# Lattice parameter b, lattice parameter a and band gap of crystals of space group P2/m that contain iodine: calculated values

Using GPAW at the PBE+D3(BJ) level, the lattice parameter b, lattice parameter a and band gap were worked out for 6 crystals of space group P2/m that contain iodine, as the table shows.

```
crystal,b (Å),a (Å),band gap (eV)
ZrSnAs2I2,3.8994,6.60,0.000
GaCuI4,4.0057,6.59,0.000
NbInP2I2,3.7568,6.10,0.000
ScAgI4,4.1435,6.71,0.820
MgAlSe2I,3.7018,4.58,1.114
CdPbI4,4.3576,6.88,2.039
```

Crystals with a larger lattice parameter b mostly had a larger lattice parameter a as well. A counterexample came from GaCuI4 and ZrSnAs2I2: with 4.0057 Å the lattice parameter b of GaCuI4 was larger than the 3.8994 Å of ZrSnAs2I2, but its lattice parameter a of 6.59 Å was smaller than 6.60 Å.